# Films that contain oxygen: electron affinity, band gap and ionisation energy

Below are the electron affinity, band gap and ionisation energy of 6 films that contain oxygen. The values are results of HSE06+D3(BJ) calculations carried out with the unnamed code. All structures used here had previously been relaxed with PBEsol.

| crystal | crystal structure | film | electron affinity (eV) | band gap (eV) | ionisation energy (eV) |
|---|---|---|---|---|---|
| Li2VAlO4(100) | Pmmn | 10.1 Å | 1.40 | 2.99 | 4.385 |
| Gd2O3(0001) | P-3m1 | 17.5 Å | 1.65 | 5.25 | 6.902 |
| ZrTiO4(100) | Pmn2_1 | 5.8 Å | 2.83 | 5.80 | 8.631 |
| SiO2(10-10) | P3_121 | 10.0 Å | 3.54 | 5.62 | 9.163 |
| Ag2O(111) | Pn-3m | 13.6 Å | 4.07 | 1.38 | 5.441 |
| BiVO4(100) | P4/nbm | 11.2 Å | 4.99 | 2.80 | 7.793 |

The band gap and the ionisation energy tend to increase together: crystals with a larger band gap mostly have a higher ionisation energy. This does not hold for Li2VAlO4(100) and Ag2O(111): Li2VAlO4(100) has the larger band gap of the two, 2.99 eV compared with 1.38 eV, while its ionisation energy of 4.385 eV is lower than the 5.441 eV of Ag2O(111). The highest ionisation energy in the table is that of SiO2(10-10), 9.163 eV, and the lowest is that of Li2VAlO4(100), 4.385 eV.